## Crystals of space group P321, calculated maximum atomic spin moment and band gap on the k-point mesh

For 12 crystals of space group P321, maximum atomic spin moment and band gap on the k-point mesh were calculated with r2SCAN, using VASP 6.6.1. The crystal structures were relaxed beforehand with PBE+U. A gap below 0.1 eV counts as zero.

```
crystal,max. spin moment of an atom (μB),gap on the k-point mesh (eV)
LiNi6Ag2F18,1.8,0.0
AlNiCuF6,1.7,0.3
Li6VMn2F18,2.8,0.8
NaTiFeF6,3.7,0.8
NaTiNiF6,1.7,0.5
MgCrAgF6,2.9,1.9
CsVSe2O8,1.8,0.7
LiFeNiF6,4.3,1.7
LiScNiF6,1.8,3.4
LiGaFeF6,3.7,1.2
LiMn2F6,4.5,0.0
La3ZrMn5O14,4.1,0.0
```

Here the band gap on the k-point mesh says little about the maximum atomic spin moment.